Calculated with PET-OMAD-S in UPET 0.3.1: longitudinal speed of sound, Young's modulus and elastic constant C44 for 14 crystals of three elements.

<table>
<tr><th>crystal</th><th>structure</th><th>longitudinal speed of sound (km/s)</th><th>Young's modulus (GPa)</th><th>C44 (GPa)</th></tr>
<tr><td>Sc2GaAg</td><td>P4/mmm</td><td>4.685</td><td>90.4</td><td>58.70</td></tr>
<tr><td>RuWSi2</td><td>Heusler</td><td>5.554</td><td>185.3</td><td>62.40</td></tr>
<tr><td>IrSbS</td><td>P2_13</td><td>5.019</td><td>218.3</td><td>75.95</td></tr>
<tr><td>CuInS2</td><td>P-4m2</td><td>4.641</td><td>63.8</td><td>32.28</td></tr>
<tr><td>TaGaC2</td><td>P6_3mc</td><td>5.353</td><td>159.4</td><td>42.80</td></tr>
<tr><td>Ta5NbC6</td><td>P-3m1</td><td>6.103</td><td>391.2</td><td>203.24</td></tr>
<tr><td>Nb5Al2C3</td><td>R-3m</td><td>6.902</td><td>273.6</td><td>133.24</td></tr>
<tr><td>ZrAlNi2</td><td>Heusler</td><td>5.336</td><td>102.5</td><td>35.84</td></tr>
<tr><td>TaWN</td><td>P4/nmm</td><td>5.608</td><td>417.1</td><td>151.87</td></tr>
<tr><td>LiIn2Ru</td><td>Heusler</td><td>4.374</td><td>113.7</td><td>72.10</td></tr>
<tr><td>HfPdSi</td><td>half-Heusler</td><td>5.001</td><td>145.8</td><td>67.37</td></tr>
<tr><td>Hf2TiC3</td><td>P-3m1</td><td>6.532</td><td>404.3</td><td>184.26</td></tr>
<tr><td>In4SbP3</td><td>I-42m</td><td>4.293</td><td>71.6</td><td>37.11</td></tr>
<tr><td>TaSiBi</td><td>P4/nmm</td><td>4.233</td><td>179.0</td><td>97.07</td></tr>
</table>

On the whole, Young's modulus follows elastic constant C44: the higher the elastic constant C44, the higher the Young's modulus, with exceptions. Ta5NbC6 and TaWN go against this: Ta5NbC6 has the higher elastic constant C44 (203.24 GPa against 151.87 GPa) but the lower Young's modulus (391.2 GPa against 417.1 GPa). The 3 crystals that contain indium have a mean Young's modulus of 83.0 GPa, the rest 233.4 GPa.